Computed mean nearest-neighbour distance, density and band gap in crystals of space group P-3m1

The following 10 crystals of space group P-3m1 are listed with their mean nearest-neighbour distance, density and band gap, as calculated with rev-vdW-DF2 in the program VASP 6.6.1.

<table>
<tr><th>crystal</th><th>mean nearest-neighbour distance (Å)</th><th>density (g/cm³)</th><th>band gap (eV)</th></tr>
<tr><td>Mg2H2O3</td><td>1.4516</td><td>2.731</td><td>3.874</td></tr>
<tr><td>Sc2Ge2S5</td><td>2.5981</td><td>3.531</td><td>0.944</td></tr>
<tr><td>Zr2SeS3</td><td>2.5882</td><td>4.275</td><td>0.447</td></tr>
<tr><td>Mo2TeS3</td><td>2.4704</td><td>5.875</td><td>0.183</td></tr>
<tr><td>Sr2Bi2Se5</td><td>3.0001</td><td>6.139</td><td>0.583</td></tr>
<tr><td>WMoS4</td><td>2.4129</td><td>6.303</td><td>0.859</td></tr>
<tr><td>SbTe</td><td>3.0453</td><td>6.411</td><td>0.000</td></tr>
<tr><td>Hf2TiTe6</td><td>2.8457</td><td>7.547</td><td>0.000</td></tr>
<tr><td>PtMoTe4</td><td>2.7294</td><td>8.673</td><td>0.000</td></tr>
<tr><td>PtTeSe</td><td>2.6250</td><td>9.732</td><td>0.000</td></tr>
</table>

There is a tendency for the density to be lower where the band gap is larger. The trend does not hold everywhere. Compared with Zr2SeS3, WMoS4 has a larger band gap (0.859 eV against 0.447 eV), but its density is higher (6.303 g/cm³ against 4.275 g/cm³).